### Formation energy and maximum atomic spin moment across a set of crystals that contain cobalt

Each row of the table belongs to one of 14 crystals that contain cobalt and gives formation energy and maximum atomic spin moment, calculated with PBE+U in VASP 6.6.1.

\begin{tabular}{lrrr}
\hline
crystal & structure & formation energy (eV/atom) & max. spin moment of an atom (μB) \\
\hline
Co2OF2 & I4/mmm & -1.832 & 2.7 \\
EuCoSn3 & Cmmm & -0.321 & 6.7 \\
Rb2Co3SnF12 & R-3m & -2.665 & 2.8 \\
Mg2Zn2CoO5 & R-3m & -2.132 & 2.7 \\
EuCo9P4 & I4/mcm & -0.401 & 6.7 \\
KCoGe2O6 & C2/c & -1.889 & 3.1 \\
CaCo2C2O7 & R32 & -1.929 & 2.6 \\
RbCdCoF6 & Imma & -2.529 & 3.2 \\
Rb2Nb4Co2O13 & C2/m & -2.632 & 2.7 \\
NaFeCoF6 & P4\_2nm & -2.662 & 4.4 \\
Co2Sb2O7 & Fd-3m & -1.585 & 2.8 \\
Li3Co3TeO8 & C2/m & -1.723 & 3.0 \\
VCo6PO12 & P1 & -1.677 & 2.5 \\
Mg4Co2O7 & Cmc2\_1 & -2.196 & 2.9 \\
\hline
\end{tabular}

For the 9 crystals that contain oxygen, the mean maximum atomic spin moment comes to 2.8 μB. The other crystals give a mean of 4.8 μB. No clear link between the maximum atomic spin moment and the formation energy can be seen here.